Listed below are 9 point defects in crystals that contain molybdenum with their change in volume per atom, distance to the site's neighbours and density of states near the Fermi level, calculated in VASP at the LAK level.

```
crystal     crystal structure                                           defect  change in volume (%)  mean distance to neighbours (Å)  DOS within 0.4 eV of the Fermi level (states/eV per atom)
W7Mo                    P-4m2                                         3.57% Zr                   1.0                            2.990                                                       0.39
Al10WMo                  P312                       Pb-doped, cell of 36 atoms                   2.3                            2.889                                                       0.19
W3MoSi5Ge3                 Cm                                         16.7% Zn                   0.0                            2.673                                                       0.24
ZrMoN2                  P-6m2                        O-doped, cell of 36 atoms                   0.3                            2.355                                                       0.43
MoP                  P6_3/mmc                                            25% C                  -7.5                            2.299                                                       0.41
MoN                    P6_3mc                                         12.5% Ir                   1.2                            2.288                                                       0.34
TiMoN2                  P-6m2  25% C, +0.8% biaxial strain in the (0001) plane                   0.2                            2.173                                                       0.42
CrMoN2               P6_3/mmc                                           25% Ti                  -0.4                            2.134                                                       0.65
MoB2                   P6/mmm                        O-doped, cell of 24 atoms                   2.1                            1.810                                                       0.45
```

As a tendency, the crystals with the higher densities of states near the Fermi level have the smaller distances to the site's neighbours. Compared with W3MoSi5Ge3 with 16.7% Zn, W7Mo with 3.57% Zr has a higher density of states near the Fermi level (0.39 states/eV per atom against 0.24 states/eV per atom) but a distance to the site's neighbours that is larger (2.990 Å against 2.673 Å). This pair runs against the tendency. A further exception concerns O-doped ZrMoN2 and MoN with 12.5% Ir: O-doped ZrMoN2 has the higher density of states near the Fermi level (0.43 states/eV per atom against 0.34 states/eV per atom), yet its distance to the site's neighbours is larger (2.355 Å against 2.288 Å). In the table, the distance to the site's neighbours of W7Mo with 3.57% Zr (2.990 Å) is the largest, and that of O-doped MoB2 (1.810 Å) the smallest.